Crystals of space group P-6m2 compared by density of states near the Fermi level and volume per atom

For 10 crystals of space group P-6m2, the density of states near the Fermi level and volume per atom were calculated with vdW-DF-cx, using SIESTA 5.4.2. The results are collected in the table that follows.

```
crystal	DOS within 0.2 eV of the Fermi level (states/eV per atom)	volume per atom (Å³)
Cr6CoMo	1.68	11.894
CoRe6Mo	0.85	14.247
TiMoTe2S2	0.83	21.429
Co2PI	0.82	15.827
TaMoTe2S2	0.77	21.546
ZrMoTe2S2	0.58	22.156
HfMoTe2S2	0.55	21.902
Mg7Sn	0.45	23.030
WMoI2N2	0.42	16.183
WSnSe4	0.33	22.672
```

The table points to an inverse tendency: the volume per atom mostly declines as the density of states near the Fermi level grows. The tendency does not hold everywhere. For ZrMoTe2S2, the density of states near the Fermi level is 0.58 states/eV per atom, above the 0.42 states/eV per atom of WMoI2N2, but the volume per atom of ZrMoTe2S2, 22.156 Å³, is larger than that of WMoI2N2, 16.183 Å³.

Similar densities of states near the Fermi level of 0.83 states/eV per atom and 0.82 states/eV per atom conceal a clear difference in volume per atom between TiMoTe2S2 and Co2PI: 21.429 Å³ compared with 15.827 Å³. The sequence TiMoTe2S2 21.429 Å³, ZrMoTe2S2 22.156 Å³, HfMoTe2S2 21.902 Å³ exchanges one element for the next one down its group, but the volume per atom changes direction along the way. The volume per atom ranges from 11.894 Å³ for Cr6CoMo to 23.030 Å³ for Mg7Sn.